# Density and volume per atom across crystals of two elements

Using ABINIT 10.8.3 with PBE+D2, we calculated the density and volume per atom of 11 crystals of two elements. The table summarises these values. The mean atomic mass is simply worked out from the formula, so it is not a result of the calculations.

| crystal | density (g/cm³) | mean atomic mass (u) | volume per atom (Å³) |
|---|---|---|---|
| MoS2 (P-3m1) | 4.90 | 53.4 | 18.07 |
| YB2 (P6/mmm) | 5.13 | 36.8 | 11.92 |
| TiB2 (P6/mmm) | 4.59 | 23.2 | 8.38 |
| BN (P6_3/mmc) | 2.44 | 12.4 | 8.45 |
| ZrB2 (P6/mmm) | 6.20 | 37.6 | 10.07 |
| SnO2 (P4_2/mnm) | 6.80 | 50.2 | 12.27 |
| TiSi (Cmmm) | 4.38 | 38.0 | 14.39 |
| CrB2 (P6/mmm) | 5.45 | 24.5 | 7.48 |
| CdSe (wurtzite) | 5.60 | 95.7 | 28.36 |
| MgB2 (P6/mmm) | 2.71 | 15.3 | 9.38 |
| TiAs (zinc blende) | 4.43 | 61.4 | 23.01 |

Crystals with a larger volume per atom mostly have a higher mean atomic mass as well, although this is a tendency rather than a strict rule. Compare BN with CrB2. Although the volume per atom of BN (8.45 Å³) is larger than that of CrB2 (7.48 Å³), the mean atomic mass of BN (12.4 u) is lower than that of CrB2 (24.5 u). For the 6 crystals that contain boron, the mean volume per atom comes to 9.28 Å³. The remaining crystals average 19.22 Å³.